Listed below are the band gap, effective hole mass, lattice parameter b and lattice parameter a of 6 crystals of space group P-1 that contain oxygen, as calculated with rev-vdW-DF2 using VASP.

| crystal | band gap (eV) | hole mass (mₑ) | b (Å) | a (Å) |
|---|---|---|---|---|
| Ga2Ge4O11 | 1.75 | 3.768 | 5.46 | 5.438 |
| Al2Ge4O11 | 2.06 | 3.216 | 5.33 | 5.317 |
| CuGeH12N2O6 | 0.65 | 2.462 | 5.38 | 4.703 |
| CuSiH12N2O6 | 0.59 | 2.130 | 5.27 | 4.623 |
| PbC2O4 | 2.69 | 1.473 | 5.67 | 5.536 |
| Sn5PbO8 | 1.24 | 0.944 | 5.93 | 4.974 |

In general, a larger lattice parameter a is accompanied by a larger band gap. One deviation from the trend is found when Ga2Ge4O11 is compared with Al2Ge4O11: with a larger lattice parameter a (5.438 Å against 5.317 Å), Ga2Ge4O11 nevertheless has a band gap that is smaller (1.75 eV against 2.06 eV). The largest lattice parameter a in the table is found for PbC2O4, at 5.536 Å, and the smallest for CuSiH12N2O6, at 4.623 Å.